# Silver-doped crystals that contain oxygen, calculated maximum atomic spin moment, change in volume per atom, distance to the site's neighbours and maximum gap near the Fermi level

For 12 silver-doped crystals that contain oxygen, the maximum atomic spin moment, change in volume per atom, distance to the site's neighbours and maximum gap near the Fermi level were calculated with PBEsol using VASP. The results are given below.

| crystal | crystal structure | defect | max. spin moment of an atom (μB) | change in volume (%) | mean distance to neighbours (Å) | max. gap near the Fermi level (eV) |
|---|---|---|---|---|---|---|
| MnN2O6 | Pa-3 | Ag-doped, cell of 36 atoms | 4.27 | 1.373 | 2.414 | 1.14 |
| Na2CaOF2 | P4/mmm | Ag-doped, +1% biaxial strain in the (001) plane, cell of 24 atoms | 0.43 | -1.870 | 2.335 | 1.67 |
| MgO | rock salt | Ag-doped, cell of 32 atoms | 0.41 | 2.522 | 2.234 | 2.83 |
| Mg4ZnO5 | C2/m | Ag-doped, cell of 30 atoms | 0.39 | 2.505 | 2.253 | 1.73 |
| Mg3Zn2O5 | C2/m | Ag-doped, cell of 30 atoms | 0.38 | 2.122 | 2.259 | 1.36 |
| Si3GeO8 | Cmmm | Ag-doped, cell of 48 atoms | 0.38 | 3.036 | 1.987 | 2.71 |
| MgZnO2 | P-4m2 | Ag-doped, cell of 32 atoms | 0.31 | 1.492 | 2.185 | 0.99 |
| BaNiO3 | P6_3mc | Ag-doped, cell of 30 atoms | 0.29 | 2.847 | 2.077 | 0.36 |
| MgZn2O3 | P31m | Ag-doped, cell of 36 atoms | 0.28 | 1.502 | 2.201 | 0.98 |
| ZrO2 | P4_2/nmc | Ag-doped, cell of 24 atoms | 0.27 | 1.414 | 2.071 | 2.90 |
| ZnO | wurtzite | Ag-doped, cell of 36 atoms | 0.25 | 1.424 | 2.204 | 0.40 |
| SiO2 | C2 | Ag-doped, cell of 24 atoms | 0.16 | -3.490 | 1.954 | 3.45 |

Where the maximum atomic spin moment is larger, the distance to the site's neighbours is usually larger as well. Ag-doped Si3GeO8 and Ag-doped ZnO run against this tendency: Ag-doped Si3GeO8 has the larger maximum atomic spin moment (0.38 μB against 0.25 μB), yet its distance to the site's neighbours is smaller (1.987 Å against 2.204 Å). The maximum atomic spin moment ranges from 0.16 μB for Ag-doped SiO2 to 4.27 μB for Ag-doped MnN2O6.